Calculations with PBEsol in GPAW 26.7.0 give the Fermi velocity and formation energy listed below for 13 crystals of space group Amm2. The mean atomic mass is given by the formula of each crystal and does not come from the calculations.

```
crystal  mean Fermi velocity (×10⁵ m/s)  formation energy (eV/atom)  mean atomic mass (u)
MnWC2                               3.9                       0.568                    66
CuPS2                               5.3                       0.078                    40
AuBiS2                              8.1                      −0.106                   118
CuBiS2                              4.4                      −0.168                    84
Ca2ZnAg                             4.7                      −0.259                    63
Ca2AgPb                             4.4                      −0.422                    99
BaZrSi2                             3.2                      −0.431                    71
SrZrSi2                             4.0                      −0.482                    59
MgScGe2                             4.4                      −0.495                    54
CaZrSi2                             4.1                      −0.631                    47
Ca2SnSb                             4.8                      −0.747                    80
YTaPt2                              3.4                      −0.748                   165
TaNbB2                              6.1                      −0.867                    74
```

Of all crystals listed, AuBiS2 has the highest Fermi velocity (8.1 ×10⁵ m/s), while BaZrSi2 has the lowest (3.2 ×10⁵ m/s). Knowing the formation energy of a crystal in this table gives no clear indication of its Fermi velocity. The 3 crystals that contain sulfur have a mean Fermi velocity of 5.9 ×10⁵ m/s, while the others have a mean of 4.3 ×10⁵ m/s. For CaZrSi2 4.1 ×10⁵ m/s, SrZrSi2 4.0 ×10⁵ m/s, BaZrSi2 3.2 ×10⁵ m/s, where one element is replaced by the next one down its group, the Fermi velocity decreases at each step.